Crystals that contain platinum: minimum optical phonon frequency, phonon-limited resistivity at 300 K, density and electron–phonon coupling constant

The table below covers 9 crystals that contain platinum. The minimum optical phonon frequency, phonon-limited resistivity at 300 K, density and electron–phonon coupling constant in it were calculated with r2SCAN, using the unnamed plane-wave code.

\begin{tabular}{lrrrrr}
\hline
crystal & structure & min. optical phonon at Γ (cm⁻¹) & resistivity from phonons at 300 K (μΩ cm) & density (g/cm³) & electron–phonon coupling λ \\
\hline
LiPt & WC type & 206 & 4.24 & 12.308 & 0.2 \\
GaAgPtRu & F-43m & 129 & 19.98 & 13.197 & 0.4 \\
PtSn & NiAs type & 75 & 7.59 & 12.829 & 0.4 \\
AlAgPtRu & F-43m & 139 & 20.91 & 12.076 & 0.4 \\
AgPt3 & Cu3Au type & 120 & 8.74 & 18.414 & 0.4 \\
Al2Pt & antifluorite & 238 & 6.92 & 8.046 & 0.4 \\
ScPt3 & Cu3Au type & 121 & 16.59 & 16.624 & 0.3 \\
Al3Pt2 & P-3m1 & 112 & 6.02 & 9.815 & 0.2 \\
ZnPt & WC type & 122 & 5.83 & 14.866 & 0.3 \\
\hline
\end{tabular}

Now compare phonon-limited resistivity at 300 K with electron–phonon coupling constant: crystals with a higher phonon-limited resistivity at 300 K mostly have a larger electron–phonon coupling constant too. Not every crystal fits, though. ScPt3 has a phonon-limited resistivity at 300 K of 16.59 μΩ cm against 6.92 μΩ cm for Al2Pt, but its electron–phonon coupling constant, at 0.3, is smaller than the 0.4 of Al2Pt. For the phonon-limited resistivity at 300 K, the 3 crystals that contain silver give a mean of 16.54 μΩ cm, and all the others a mean of 7.87 μΩ cm. Among these crystals, AlAgPtRu has the highest phonon-limited resistivity at 300 K, 20.91 μΩ cm, while LiPt has the lowest, 4.24 μΩ cm.